Calculated formation energy, density and mean nearest-neighbour distance for crystals of space group Cm

The table below lists formation energy, density and mean nearest-neighbour distance for 10 crystals of space group Cm. All values are calculated, using SevenNet-0 in SevenNet.

| crystal | formation energy (eV/atom) | density (g/cm³) | mean nearest-neighbour distance (Å) |
|---|---|---|---|
| Y2HfGeO7 | -3.096 | 5.27 | 1.926 |
| MnFe4Ni11 | -0.033 | 8.65 | 2.469 |
| CdSnTeSe | -0.401 | 6.24 | 2.862 |
| LaGdY10 | 0.004 | 4.97 | 3.578 |
| Sc5InO9 | -3.179 | 4.58 | 2.092 |
| AlIn4BiP4 | -0.188 | 4.95 | 2.544 |
| Zn2CdO3 | -1.285 | 5.81 | 2.035 |
| CoNi2IrSi8 | -0.434 | 5.94 | 2.321 |
| AlGa2SbAs2 | -0.316 | 4.74 | 2.515 |
| ThZrTiO6 | -3.432 | 6.08 | 2.014 |

The density ranges from 4.58 g/cm³ for Sc5InO9 to 8.65 g/cm³ for MnFe4Ni11. Mean nearest-neighbour distance and density don't seem related here. Neither one tells you much about the other.